The table below lists the entropy at 298 K, linear thermal expansion coefficient at 300 K and transverse speed of sound of 13 crystals of space group Imm2, calculated with PET-OMAD-S in UPET.

| crystal | entropy at 298 K (J/(K·mol of atoms)) | linear thermal expansion at 300 K (×10⁻⁶/K) | transverse speed of sound (km/s) |
|---|---|---|---|
| Al2BP3 | 18 | 3.4 | 4.724 |
| B3Sb2As | 20 | 4.4 | 3.576 |
| Al2InP3 | 25 | 3.5 | 3.328 |
| Ga3AsP2 | 29 | 4.8 | 3.045 |
| Ga2InP3 | 29 | 5.1 | 2.904 |
| AlIn2P3 | 29 | 4.1 | 2.831 |
| Al2InAs3 | 32 | 4.3 | 2.629 |
| AlGaInAs3 | 34 | 4.2 | 2.481 |
| Ga3Sb2P | 35 | 6.7 | 2.467 |
| SiSn | 33 | 4.1 | 2.343 |
| AlIn2As3 | 36 | 4.9 | 2.312 |
| AlCuPt | 33 | 13.2 | 2.269 |
| ZnCd2S3 | 34 | 5.1 | 2.149 |

In this set, a higher entropy at 298 K generally comes with a lower transverse speed of sound, although the relation is not strict. The trend has exceptions. Ga3Sb2P has a higher entropy at 298 K than AlCuPt (35 J/(K·mol of atoms) against 33 J/(K·mol of atoms)), yet its transverse speed of sound, 2.467 km/s, is higher than that of AlCuPt, 2.269 km/s. Likewise, AlGaInAs3 has a higher entropy at 298 K than SiSn (34 J/(K·mol of atoms) and 33 J/(K·mol of atoms)), and yet the transverse speed of sound is higher for AlGaInAs3, with 2.481 km/s as opposed to 2.343 km/s for SiSn. If we split the table into crystals that contain phosphorus and those that do not, the 6 in the first group have a mean transverse speed of sound of 3.216 km/s and the rest a mean of 2.537 km/s.